Crystals of three elements: calculated minimum direct gaps

The following values of minimum direct gaps for 13 crystals of three elements are calculated, not measured. The calculations used WC as implemented in GPAW. These calculations start from structures that had already been relaxed with LDA. Mean atomic masses are taken from the chemical formula rather than from the calculations.

```
crystal   structure  mean atomic mass (u)  minimum direct gap (eV)
Si2N2O       Cmc2_1                    20                      5.1
K4BrCl3        Pmmm                    43                      4.7
Li2TeO3          Cc                    32                      3.1
Li2SO3           Cc                    16                      4.9
GaIn3N4      P6_3mc                    59                      0.2
Ag3SbS3         R3c                    77                      0.7
Zn2TeSe        P3m1                    84                      0.5
Si2CO6           C2                    18                      6.6
TiSi3C4        P3m1                    23                      1.1
Mg2ZnO3       P-3m1                    27                      3.4
ScTaO4        P-4m2                    48                      3.0
Al2Ga3P5         Cm                    42                      1.9
Sc2AlN3        C2/m                    26                      1.2
```

- As a rule, though not always, a higher mean atomic mass comes with a smaller minimum direct gap.
- Compare K4BrCl3 and TiSi3C4: the mean atomic mass is higher for K4BrCl3 (43 u as opposed to 23 u), yet the minimum direct gap of K4BrCl3 is larger, at 4.7 eV against 1.1 eV.
- The minimum direct gap ranges from 0.2 eV for GaIn3N4 to 6.6 eV for Si2CO6.